## Results for films that contain gallium: electron affinity, ionisation energy and band gap

We calculated the electron affinity, ionisation energy and band gap of 11 films that contain gallium with PBE+D3(BJ), using GPAW, and collect the results here. The structures used here come from an earlier relaxation with PBE.

```
crystal	crystal structure	film	electron affinity (eV)	ionisation energy (eV)	band gap (eV)
Ga2O3(0001)	R-3c	6.8 Å	4.205	7.1	2.89
Ga2AsP(11-20)	R3m	4.0 Å	3.644	5.4	1.80
Ga3In2P5(100)	Imm2	6.0 Å	4.683	5.4	0.70
Al3GaAs3P(010)	Cm	10.0 Å	4.451	5.3	0.86
GaP(10-10)	wurtzite	13.4 Å	3.776	5.2	1.43
Ga2AsN(11-20)	P3m1	5.4 Å	4.497	5.0	0.52
Ga3SbAsP(010)	Cm	6.2 Å	4.684	5.0	0.30
Ga6As5P(010)	Cm	12.1 Å	3.944	5.0	1.02
Ga2InSb2P(11-20)	P3m1	6.5 Å	4.325	4.8	0.48
AlGa2Sb2As(100)	Imm2	8.6 Å	4.172	4.7	0.52
GaBAs2(11-20)	R3m	14.9 Å	4.266	4.4	0.18
```

Of all the crystals listed, Ga2O3(0001) has the highest ionisation energy (7.1 eV) and GaBAs2(11-20) the lowest (4.4 eV). If you sort the crystals by band gap, the ionisation energy mostly increases along with it, though a few crystals break the pattern. The trend does not hold for GaP(10-10) and Ga3In2P5(100). With 1.43 eV against 0.70 eV, GaP(10-10) has the larger band gap, and still its ionisation energy, at 5.2 eV, is lower than that of Ga3In2P5(100), at 5.4 eV. The 7 crystals that contain arsenic have a mean ionisation energy of 5.0 eV, and the others one of 5.6 eV.